**Crystals of three elements: calculated net spin moment per atom and Fermi velocity**

For 9 crystals of three elements, the following table gives the net spin moment per atom and Fermi velocity. These values come from calculations with PBEsol, carried out in GPAW.

| crystal | structure | net moment per atom (μB) | mean Fermi velocity (×10⁵ m/s) |
|---|---|---|---|
| MnPtSb | half-Heusler | 1.33 | 7.80 |
| MnGa2Ru | P4/mmm | 0.63 | 3.78 |
| CoNiSi2 | Pmm2 | 0.07 | 3.76 |
| NbMnC2 | Amm2 | 0.22 | 3.56 |
| Mn2TeSe | P-6m2 | 0.00 | 3.30 |
| CoAu2Sn | Heusler | 0.35 | 2.65 |
| BeFeCo2 | P4/mmm | 1.07 | 2.64 |
| MnFeCo2 | C2/m | 2.00 | 2.49 |
| AlCo2Cu | P4/mmm | 0.31 | 1.91 |

MnFeCo2 stands out with a net spin moment per atom of 2.00 μB, the largest in the table, while the net spin moment per atom of Mn2TeSe, at 0.00 μB, is the smallest. Knowing the Fermi velocity of a crystal in this table tells us little about its net spin moment per atom, since the two are not related in any evident way.